## Calculated layer spacing, mean nearest-neighbour distance and interlayer binding energy of sheets that contain tellurium

The following table holds calculated layer spacing, mean nearest-neighbour distance and interlayer binding energy for 9 sheets that contain tellurium. We run all calculations with MACE-MPA-0+D3(BJ) in MACE.

```
crystal	form	layer spacing (Å)	mean nearest-neighbour distance (Å)	binding energy of the two layers (J/m²)
Bi2Te3	parallel, Te over Te	11.33	3.093	0.261
BiSbTe3	turned 180°, Te over a deeper Te	10.30	3.054	0.468
Sb2Te3	parallel, Te over Sb	10.28	3.023	0.455
Bi2Te2Se	parallel, Te over Se	10.09	3.053	0.447
InSbTe2Se	parallel, Te over In	9.83	2.922	0.413
GaInTeSe	parallel, Se over a hollow	8.55	2.639	0.358
GaTe	turned 180°, Te over Ga	8.21	2.557	0.281
MoTeSe	parallel, Te over Se	7.41	2.605	0.333
MoTeS	turned 180°, S over Te	7.04	2.523	0.294
```

Of all crystals in the table, Bi2Te3 has the largest layer spacing (11.33 Å) and MoTeS the smallest (7.04 Å). Most crystals that have a larger mean nearest-neighbour distance also show a larger layer spacing.

Compare Bi2Te2Se with Sb2Te3: Bi2Te2Se has the larger mean nearest-neighbour distance, 3.053 Å against 3.023 Å, while its layer spacing of 10.09 Å is smaller than the 10.28 Å of Sb2Te3. For the 3 crystals that contain bismuth, the mean layer spacing is 10.57 Å. For all others it is 8.55 Å.